Crystals of space group R-3m that contain nitrogen: Debye temperature, longitudinal speed of sound and electronic permittivity

Below are Debye temperature, longitudinal speed of sound and electronic permittivity for 12 crystals of space group R-3m that contain nitrogen. Every value is a calculated result. The calculations used PBEsol and were run in VASP.

```
crystal     elastic Debye temperature (K)  longitudinal speed of sound (km/s)  electronic relative permittivity
Li9PN2                             587.55                                 7.6                               6.0
NaSbN2                             515.44                                 6.1                               6.0
YScAl2N4                           778.61                                 8.9                               8.3
Sc2Al2GaN5                         890.28                                 9.6                               8.6
GaAlN2                             876.75                                 9.1                               6.3
NaTaN2                             509.84                                 5.8                               9.0
MgZrN2                             732.72                                 8.3                               8.8
YScIn2N4                           533.09                                 6.7                               9.0
KN3                                207.58                                 3.8                               2.2
Al4InN5                            910.19                                 9.5                               6.0
YSc2InN4                           644.96                                 7.7                              10.2
MgCN2                              492.06                                 7.5                               3.4
```

Crystals with a higher Debye temperature mostly have a higher longitudinal speed of sound as well. The tendency does not hold for every pair. For NaSbN2, the Debye temperature is higher than for MgCN2 (515.44 K and 492.06 K), but the longitudinal speed of sound is lower (6.1 km/s and 7.5 km/s).